# Calculated minimum direct gaps for crystals of space group P2_1/c

This table holds calculated values of minimum direct gaps for 15 crystals of space group P2_1/c. The calculations used PBE and were run in GPAW. Before these calculations, all structures were relaxed with a different method, PBEsol. Unlike the other columns, the mean atomic mass comes from the formula and not from the calculations.

```
crystal    mean atomic mass (u)  minimum direct gap (eV)
CsHSO4                       33                    5.795
KHSO4                        19                    5.748
RbHSO4                       26                    5.748
LiLa2TaO6                    56                    4.033
HfSiO4                       45                    3.171
SiGeO4                       27                    3.017
ZrSiO4                       31                    2.788
HfSnO4                       60                    2.677
YNbO4                        41                    2.227
Sc2ZrPbO6                    48                    1.654
TiSiO4                       23                    1.546
OsSbSe                      130                    1.287
PtI2                        150                    1.008
FeSbS                        70                    0.707
CoAs2                        70                    0.260
```

No crystal in the table exceeds the minimum direct gap of CsHSO4, and none falls below that of CoAs2. The table shows a tendency for the minimum direct gap to drop as the mean atomic mass rises. Compare LiLa2TaO6 and TiSiO4: the mean atomic mass is 56 u for LiLa2TaO6 and 23 u for TiSiO4, while the minimum direct gap is 4.033 eV and 1.546 eV. Against the tendency, the minimum direct gap of LiLa2TaO6 is larger. The minimum direct gap increases throughout the series TiSiO4 1.546 eV, ZrSiO4 2.788 eV, HfSiO4 3.171 eV, in which only one element changes down a group. Crystals that contain hydrogen (3 in the table) reach a mean minimum direct gap of 5.764 eV, compared with 2.031 eV for the rest.